Maximum shift of a host atom, defect formation energy and outward shift of the neighbours of point defects in crystals that contain sulfur from calculation

Here you find 10 point defects in crystals that contain sulfur with their maximum shift of a host atom, defect formation energy and outward shift of the neighbours, each calculated with rev-vdW-DF2 in VASP.

| crystal | crystal structure | defect | max. shift of a host atom (Å) | defect formation energy (eV) | mean outward shift of neighbours (Å) |
|---|---|---|---|---|---|
| ZnSnSeS | R3m | Se-on-S antisite, cell of 28 atoms | 0.09 | 0.38 | 0.075 |
| TaCrS4 | P-6m2 | S vacancy (next to 3 Ta), cell of 23 atoms | 0.10 | 2.92 | -0.055 |
| Mo4Te5S3 | Pm | Te vacancy (site 1 of 5), cell of 23 atoms | 0.06 | 2.59 | -0.054 |
| Pt2Se3S | P3m1 | S vacancy, cell of 23 atoms | 0.18 | 1.96 | 0.062 |
| ZrHfTe2S2 | Pm | S vacancy (next to 2 Hf and 1 Zr), cell of 23 atoms | 0.38 | 4.12 | 0.372 |
| Mo4Se3S5 | P3m1 | S vacancy (site 1 of 5), cell of 35 atoms | 0.09 | 3.29 | 0.001 |
| ZrHfSn2Se4S4 | P3m1 | Se vacancy (site 3 of 4), cell of 35 atoms | 0.59 | 1.06 | 0.015 |
| Pt2TeSeS2 | P3m1 | S-on-Pt antisite (next to 3 S and 3 Se), cell of 24 atoms | 0.18 | 1.77 | 0.131 |
| PtSn2Se2S4 | P-3m1 | Pt vacancy, cell of 35 atoms | 0.79 | 3.69 | -0.128 |
| WMoSe2S2 | P-6m2 | Se vacancy, cell of 23 atoms | 0.06 | 2.72 | -0.051 |

Split the table into the 3 crystals that contain tin and the rest. The mean maximum shift of a host atom is 0.49 Å in the first group and 0.15 Å in the second. This set of crystals shows no clear link between maximum shift of a host atom and defect formation energy.